**Table of formation energy and degree of spin polarisation near the Fermi level for crystals that contain cobalt**

This table holds the formation energy and degree of spin polarisation near the Fermi level of 10 crystals that contain cobalt. The numbers come from PBEsol calculations run in VASP.

```
crystal            structure  formation energy (eV/atom)  degree of spin polarisation (%)
TiTaCoRu                P4mm                      -0.393                                3
CrCo3Si4                  R3                      -0.573                                6
CoNi3B2                 Fmm2                      -0.329                               15
NdCoO3      cubic perovskite                      -2.217                               34
Al2CoNi3                P4mm                      -0.382                               35
CoHgPb2O4             P4/mmm                      -0.823                               41
CoCu2GeSe4             I-42m                      -0.175                               42
Fe2CoPt2                I4mm                      -0.115                               49
KGdCo2O6              P4/mmm                      -1.676                               56
KNaCoF4                 I4mm                      -2.262                              100
```

KNaCoF4 has the lowest formation energy of all entries. Fe2CoPt2 has the highest formation energy. In this table, degree of spin polarisation near the Fermi level and formation energy show no clear relation. Of the crystals listed, 3 contain oxygen. Their formation energy averages -1.572 eV/atom, against -0.604 eV/atom for the others.